Density, formation energy, net spin moment per atom and mean nearest-neighbour distance for crystals that contain nickel

We calculated the density, formation energy, net spin moment per atom and mean nearest-neighbour distance for 13 crystals that contain nickel with rev-vdW-DF2 in VASP 6.6.1, and the results are listed below.

<table>
<tr><th>crystal</th><th>structure</th><th>density (g/cm³)</th><th>formation energy (eV/atom)</th><th>net moment per atom (μB)</th><th>mean nearest-neighbour distance (Å)</th></tr>
<tr><td>Li2Ni3F8</td><td>R-3m</td><td>3.858</td><td>-2.1276</td><td>0.5</td><td>2.009</td></tr>
<tr><td>TiNiBr2O2</td><td>Pmm2</td><td>4.667</td><td>-1.7444</td><td>0.3</td><td>2.144</td></tr>
<tr><td>Ni2P2Se3S3</td><td>R3</td><td>4.362</td><td>-0.2324</td><td>0.0</td><td>2.200</td></tr>
<tr><td>MnNiAs2S6</td><td>C2</td><td>4.059</td><td>-0.3033</td><td>0.1</td><td>2.308</td></tr>
<tr><td>FeNiCl4</td><td>C2/m</td><td>3.539</td><td>-0.7919</td><td>1.0</td><td>2.407</td></tr>
<tr><td>NiBrCl</td><td>R3m</td><td>4.514</td><td>-0.6717</td><td>0.7</td><td>2.446</td></tr>
<tr><td>FeNi</td><td>CsCl type</td><td>8.435</td><td>0.1041</td><td>1.7</td><td>2.447</td></tr>
<tr><td>NiPbCl4</td><td>C2/m</td><td>4.692</td><td>-0.9422</td><td>0.3</td><td>2.501</td></tr>
<tr><td>CoNiBr4</td><td>C2/m</td><td>5.196</td><td>-0.5425</td><td>0.8</td><td>2.536</td></tr>
<tr><td>NiSnBr6</td><td>R3</td><td>4.823</td><td>-0.7934</td><td>0.2</td><td>2.555</td></tr>
<tr><td>Fe3Ni3Pt2</td><td>P4mm</td><td>12.333</td><td>-0.1152</td><td>1.4</td><td>2.556</td></tr>
<tr><td>CdNi2Br6</td><td>C2/m</td><td>5.178</td><td>-0.7457</td><td>0.4</td><td>2.566</td></tr>
<tr><td>NiPbI4</td><td>C2/m</td><td>6.090</td><td>-0.6062</td><td>0.3</td><td>2.862</td></tr>
</table>

The density runs from 3.539 g/cm³ for FeNiCl4 up to 12.333 g/cm³ for Fe3Ni3Pt2. There is a tendency here: a larger mean nearest-neighbour distance usually goes along with a higher density.

The trend is not followed by FeNiCl4 and TiNiBr2O2. The mean nearest-neighbour distance of FeNiCl4 is larger (2.407 Å, against 2.144 Å for TiNiBr2O2), while the density of FeNiCl4, at 3.539 g/cm³, is lower than the 4.667 g/cm³ of TiNiBr2O2. For NiBrCl, the mean nearest-neighbour distance is 2.446 Å and the density is 4.514 g/cm³. For FeNi, the mean nearest-neighbour distance is close at 2.447 Å, but the density is clearly different at 8.435 g/cm³.